For each of 7 crystals of two elements, we calculated the mean nearest-neighbour distance, density and bulk modulus with HSE06+D3(BJ), using the unnamed code, and the results are collected in the table below.

```
crystal  structure  mean nearest-neighbour distance (Å)  density (g/cm³)  bulk modulus (GPa)
GaSe           R3m                                 2.44              5.2               37.44
GaS            R3m                                 2.32              4.1               41.33
Ga2S5         C2/m                                 2.26              3.5               27.29
NiS2        P6_3mc                                 2.22              4.4               65.71
NiO2        P6_3mc                                 1.84              5.2               84.34
Nb2O5         C2/m                                 1.84              4.6              170.95
V2O5           P-1                                 1.65              3.4               67.80
```

At one end of the range is Nb2O5, whose bulk modulus is highest in the table at 170.95 GPa, and at the other end is Ga2S5, whose bulk modulus is lowest, at 27.29 GPa. Crystals with a higher bulk modulus tend to have a smaller mean nearest-neighbour distance, although the trend is not strict.

One exception is worth pointing out: Nb2O5 has a higher bulk modulus than V2O5 (170.95 GPa against 67.80 GPa), but its mean nearest-neighbour distance is larger, 1.84 Å compared with 1.65 Å. The mean bulk modulus is 107.70 GPa for the 3 crystals that contain oxygen and 42.94 GPa for all other crystals in the table.